The following table summarizes the volume per atom and density of 11 crystals that contain gallium, as calculated with tblite at the GFN1-xTB level. The mean atomic mass in the table is not a result of the calculations but follows directly from the chemical formula.

\begin{tabular}{lrrr}
\hline
crystal & mean atomic mass (u) & volume per atom (Å³) & density (g/cm³) \\
\hline
Al2Ga2As3P (P-4m2) & 56.14 & 22.58 & 4.1 \\
Al3GaInAs3P2 (Cm) & 55.22 & 22.54 & 4.1 \\
Ga4SbN3 (P-43m) & 55.33 & 16.33 & 5.6 \\
Al2GaBP4 (Pm) & 32.30 & 19.22 & 2.8 \\
Ga3InP4 (R3m) & 55.99 & 23.15 & 4.0 \\
Al2Ga4As3P3 (P1) & 54.21 & 22.55 & 4.0 \\
Al2Ga2InAs5 (R3m) & 68.28 & 23.34 & 4.9 \\
Al2GaInAsP3 (Cm) & 50.79 & 22.69 & 3.7 \\
Ga2O3 (C2/m) & 37.49 & 11.18 & 5.6 \\
GaIn3P4 (P3m1) & 67.26 & 25.34 & 4.4 \\
Al4Ga4SbAs7 (Pm) & 64.56 & 23.44 & 4.6 \\
\hline
\end{tabular}

A higher mean atomic mass is generally accompanied by a larger volume per atom, although the trend is not strict. A deviation is observed for Ga4SbN3 compared with Al2GaInAsP3. Its mean atomic mass is higher (55.33 u against 50.79 u), but its volume per atom (16.33 Å³) is smaller than that of Al2GaInAsP3 (22.69 Å³). A mean volume per atom of 23.41 Å³ is obtained for the 5 crystals that contain indium, and one of 19.22 Å³ for the remaining crystals.